For each of 6 crystals of space group Fm-3m that contain iodine, the table records the transverse speed of sound, elastic constant C11, lattice parameter a and Young's modulus as calculated with r2SCAN in VASP 6.6.1.

```
crystal  transverse speed of sound (km/s)  C11 (GPa)    a (Å)  Young's modulus (GPa)
Cs2PtI6                              1.05       15.6  11.5683                     15
Rb2WI6                               1.07       17.3  11.3761                     15
Rb2PtI6                              1.08       17.1  11.3754                     15
Cs2HfI6                              1.08       15.3  11.7966                     14
Cs2SnI6                              1.09       14.8  11.8419                     14
K2ReI6                               1.10       17.2  11.3762                     15
```

On the whole, the lattice parameter a is smaller where the elastic constant C11 is higher. One exception is Rb2WI6: its elastic constant C11 of 17.3 GPa is higher than the 17.1 GPa of Rb2PtI6, but its lattice parameter a, 11.3761 Å, is larger than that of Rb2PtI6, 11.3754 Å. The lattice parameter a ranges from 11.3754 Å for Rb2PtI6 to 11.8419 Å for Cs2SnI6.